Here we consider 10 crystals that contain tin and report their band gaps, which were calculated at the PBEsol+D3(BJ) level with PySCF. Before these calculations, the crystal structures had been relaxed with HSE06. The mean atomic mass simply reflects the formula of each crystal and is not a calculated result.

| crystal | mean atomic mass (u) | band gap (eV) |
|---|---|---|
| SnSe2 (Fd-3m) | 92.2 | 0.3 |
| Sn4Se7S (R3m) | 88.3 | 0.3 |
| Sn4Se5S3 (Cm) | 80.5 | 0.4 |
| Sn2SeS3 (R-3m) | 68.8 | 0.8 |
| SnS2 (Fd-3m) | 60.9 | 1.2 |
| CdSnO3 (R3c) | 55.8 | 0.7 |
| ZnCdSn2O6 (R3) | 51.1 | 0.9 |
| SnO2 (P6_322) | 50.2 | 2.1 |
| ZnSnO3 (R3c) | 46.4 | 1.2 |
| SnSiO4 (P6_3) | 35.1 | 3.2 |

- If we separate the 4 crystals that contain selenium from the rest, their mean band gap is 0.5 eV, against 1.6 eV for the others.
- A larger band gap generally goes along with a lower mean atomic mass in this set.
- An example of an exception is provided by SnS2 and ZnCdSn2O6. The band gap is larger for SnS2 (1.2 eV) than for ZnCdSn2O6 (0.9 eV), but the mean atomic mass is higher for SnS2, at 60.9 u against 51.1 u.